**Results for crystals of space group P-6: formation energy, density and volume per atom**

MACE calculations at the MACE-MPA-0 level provide the formation energy, density and volume per atom listed here for 12 crystals of space group P-6. The mean atomic mass is not a calculated result but follows from the formula.

```
crystal      formation energy (eV/atom)  density (g/cm³)  mean atomic mass (u)  volume per atom (Å³)
Ge3Sn3P2N6                        0.190              4.8                    51                  17.8
Y6FeCu3                          -0.058              5.5                    78                  23.8
TaCo6SiGe                        -0.108             10.0                    71                  11.8
TaNi6SiGe                        -0.282              9.8                    70                  12.0
Mn3Co3SbAsP                      -0.290              7.9                    63                  13.3
Ni6As2P                          -0.314              8.1                    59                  12.2
Ni4SiGe                          -0.428              8.1                    56                  11.5
Pd3Ir3Si2Ge                      -0.494             13.0                   114                  14.5
Pd6SiGe2                         -0.586              9.9                    90                  15.2
Zr3Co3SiGe2                      -0.700              7.5                    69                  15.4
Ta2WN3                           -0.708             15.0                    98                  10.8
LaYBr6                           -2.105              4.4                    88                  33.3
```

Density and volume per atom tend to move in opposite directions here: a larger volume per atom mostly comes with a lower density. Not every pair follows this. For Pd3Ir3Si2Ge, the volume per atom is larger than for Ni4SiGe (14.5 Å³ against 11.5 Å³), but the density is higher (13.0 g/cm³ against 8.1 g/cm³). Pd3Ir3Si2Ge takes up more room per atom than Ni4SiGe, yet it is denser. The reason is the mean atomic mass, 114 u for Pd3Ir3Si2Ge against 56 u for Ni4SiGe, since density equals mean atomic mass over volume per atom. Volume per atom ranges from 10.8 Å³ for Ta2WN3 to 33.3 Å³ for LaYBr6. The 3 crystals that contain tantalum have a mean volume per atom of 11.5 Å³, the others one of 17.4 Å³.